# Table of band gap and mean nearest-neighbour distance for crystals of four elements

Each row gives the calculated band gap and mean nearest-neighbour distance for one of 8 crystals of four elements. The calculations used optB88-vdW, run in Quantum ESPRESSO 7.5.

| crystal | structure | band gap (eV) | mean nearest-neighbour distance (Å) |
|---|---|---|---|
| Na3CaYSe4 | P-43m | 2.5 | 2.811 |
| ScAl2InN4 | I-4 | 2.5 | 1.969 |
| Na3CaYTe4 | P-43m | 2.2 | 3.018 |
| SrCaPI | Pmm2 | 0.7 | 2.877 |
| SbAsTeSe2 | R3m | 0.4 | 2.820 |
| Y6Tl2SiC | Fm-3m | 0.0 | 2.694 |
| ZrNbCN | P4/mmm | 0.0 | 2.266 |
| ZrTaCN | P4/mmm | 0.0 | 2.261 |

The band gap and the mean nearest-neighbour distance show no evident connection here. No crystal in the table exceeds the mean nearest-neighbour distance of Na3CaYTe4, which is 3.018 Å. None falls below that of ScAl2InN4, which is 1.969 Å.